For 10 elemental crystals, the density and volume per atom were calculated at the PBEsol+D4 level using VASP 6.6.1. The results are collected in the following table.

```
crystal,structure,density (g/cm³),volume per atom (Å³)
Te,R-3m,7.02,30.19
Sn,I4_1/amd,7.53,26.19
Sb,fcc,7.98,25.33
In,hcp,7.67,24.86
Hf,Pm-3m,12.63,23.46
As,Pm-3m,6.54,19.03
Ge,I4_1/amd,6.72,17.95
Ag,fcc,11.07,16.18
Al,Immm,2.83,15.83
Cu,I4/mmm,9.64,10.95
```

Of all entries, Hf has the highest density (12.63 g/cm³) and Al the lowest (2.83 g/cm³). Within this set, the density does not follow the volume per atom in any clear way. The relation used throughout is that density equals mean atomic mass over volume per atom, where u and Å³ are converted to g/cm³ by the factor 1.6605.